## Computed surface energy and work function of films with (11-20) faces

The table lists 8 films with (11-20) faces together with their surface energy and work function, calculated with PBEsol in VASP 6.6.1.

| crystal | crystal structure | film | surface energy (J/m²) | work function (eV) |
|---|---|---|---|---|
| HfN(11-20) | NiAs type | 9.4 Å | 2.91 | 4.04 |
| WMoC(11-20) | P3m1 | 4.6 Å | 3.49 | 4.17 |
| TiSi3C4(11-20) | P3m1 | 4.7 Å | 2.63 | 4.79 |
| InNi3Bi(11-20) | P-6m2 | 8.5 Å | 0.95 | 4.43 |
| SiC(11-20) | NiAs type | 7.1 Å | 3.09 | 5.38 |
| CuAg(11-20) | R-3m | 4.1 Å | 1.36 | 4.41 |
| Hf2NiPtSn2(11-20) | R3m | 8.7 Å | 2.04 | 4.35 |
| SiC7(11-20) | P3m1 | 5.3 Å | 0.91 | 4.50 |

- The largest work function in the table belongs to SiC(11-20), with 5.38 eV, and the smallest to HfN(11-20), with 4.04 eV.
- No systematic dependence of the work function on the surface energy can be discerned among the crystals listed.
- Of the crystals listed, 3 contain silicon. Their mean work function is 4.89 eV, while that of the others is 4.28 eV.